## Log entry: gap between filled and empty levels and substitution energy of platinum-doped crystals that contain oxygen

Here are gap between filled and empty levels and substitution energy for 12 platinum-doped crystals that contain oxygen. All values come from PBEsol calculations run in the unnamed plane-wave code.

```
crystal  crystal structure                      defect  gap between filled and empty levels (eV)  substitution energy (eV)
LiNbO3                 R3c  Pt-doped, cell of 70 atoms                                       0.0                      6.96
Ni2SiO4             spinel  Pt-doped, cell of 28 atoms                                       0.0                      3.24
SiO2              P4_2/mnm  Pt-doped, cell of 48 atoms                                       3.0                      7.61
ZnO               wurtzite  Pt-doped, cell of 36 atoms                                       0.2                      5.36
LiNb3O8               Cmcm  Pt-doped, cell of 48 atoms                                       0.0                      4.85
PbTiO3                P4mm  Pt-doped, cell of 30 atoms                                       2.0                      8.24
BaNiO2                Cmcm  Pt-doped, cell of 32 atoms                                       0.2                      1.08
SrTiO3              I4/mcm  Pt-doped, cell of 40 atoms                                       1.8                      8.00
Cu2O                 Pn-3m  Pt-doped, cell of 24 atoms                                       0.0                      0.88
BiFeO3                 R3c  Pt-doped, cell of 40 atoms                                       0.0                      2.85
GeO2              P4_2/mnm  Pt-doped, cell of 24 atoms                                       1.2                      3.64
ZrO2              P4_2/nmc  Pt-doped, cell of 48 atoms                                       2.3                     10.03
```

The substitution energy of Pt-doped ZrO2 is highest in the table at 10.03 eV, while that of Pt-doped Cu2O is lowest at 0.88 eV. Roughly speaking, gap between filled and empty levels follows substitution energy: a higher substitution energy mostly goes with a larger gap between filled and empty levels. Compare Pt-doped LiNbO3 with Pt-doped BaNiO2: substitution energy is 6.96 eV and 1.08 eV, gap between filled and empty levels is 0.0 eV and 0.2 eV. So Pt-doped LiNbO3 has the higher substitution energy but the smaller gap between filled and empty levels. Pt-doped PbTiO3 also goes against the trend when compared with Pt-doped SiO2. It has the higher substitution energy, 8.24 eV to 7.61 eV, and still its gap between filled and empty levels of 2.0 eV is smaller than the 3.0 eV found for Pt-doped SiO2. Defect energies are for neutral defects, with atoms exchanged with the pure elements.